### A worked example: surface energy and mean nearest-neighbour distance in films with (110) faces

Each row of the table is one of 9 films with (110) faces, and the columns give the surface energy and mean nearest-neighbour distance. These values were obtained by calculation with PET-MAD-S 1.6 in UPET.

| crystal | crystal structure | film | surface energy (J/m²) | mean nearest-neighbour distance (Å) |
|---|---|---|---|---|
| LuAuSn(110) | half-Heusler | 9.3 Å | 1.362 | 2.813 |
| HfO2(110) | I4_1/amd | 7.0 Å | 2.006 | 1.985 |
| ZnTe(110) | zinc blende | 10.7 Å | 0.355 | 2.608 |
| LaZn(110) | CsCl type | 10.6 Å | 0.822 | 3.138 |
| AlP(110) | zinc blende | 9.7 Å | 1.005 | 2.340 |
| GeSnTe2(110) | P4/mmm | 9.2 Å | 0.258 | 2.991 |
| AlBAs2(110) | C2/m | 7.0 Å | 1.011 | 2.059 |
| LiBi(110) | P4/mmm | 4.7 Å | 0.310 | 2.940 |
| BSb(110) | zinc blende | 7.5 Å | 1.383 | 2.229 |

There is a tendency here, though not a strict law. A higher surface energy generally goes with a smaller mean nearest-neighbour distance. The trend breaks for LuAuSn(110) and AlP(110): LuAuSn(110) has a higher surface energy (1.362 J/m², against 1.005 J/m² for AlP(110)), but the mean nearest-neighbour distance of LuAuSn(110) is larger, at 2.813 Å against 2.340 Å.